Crystals that contain gallium: longitudinal speed of sound, Young's modulus, density and Poisson's ratio

The numbers in this table are calculated, not measured: longitudinal speed of sound, Young's modulus, density and Poisson's ratio for 7 crystals that contain gallium, from PBE+D3(BJ) runs in SIESTA 5.4.2.

| crystal | structure | longitudinal speed of sound (km/s) | Young's modulus (GPa) | density (g/cm³) | Poisson's ratio |
|---|---|---|---|---|---|
| AlGa2In2Sb5 | Imm2 | 3.878 | 64 | 5.269 | 0.2685 |
| Ga4As3P | P-43m | 5.218 | 113 | 4.912 | 0.2438 |
| GaInAsN | I2_12_12_1 | 4.818 | 100 | 5.891 | 0.3058 |
| GaP | zinc blende | 6.254 | 136 | 4.070 | 0.2377 |
| Ga2AsP | P-4m2 | 5.407 | 115 | 4.658 | 0.2429 |
| AlGaIn2O6 | P-6m2 | 6.747 | 200 | 6.072 | 0.3070 |
| GaAs | zinc blende | 4.764 | 98 | 5.128 | 0.2469 |

Sorted by density, the crystals come out in exactly the same order as sorted by Poisson's ratio, with no exceptions. Splitting the table: the 3 crystals that contain indium average 5.744 g/cm³ in density, the rest 4.692 g/cm³. The density runs from 4.070 g/cm³ for GaP up to 6.072 g/cm³ for AlGaIn2O6.

Whether all of these crystals can be made is not something these calculations tell us, and some of them exist only on paper.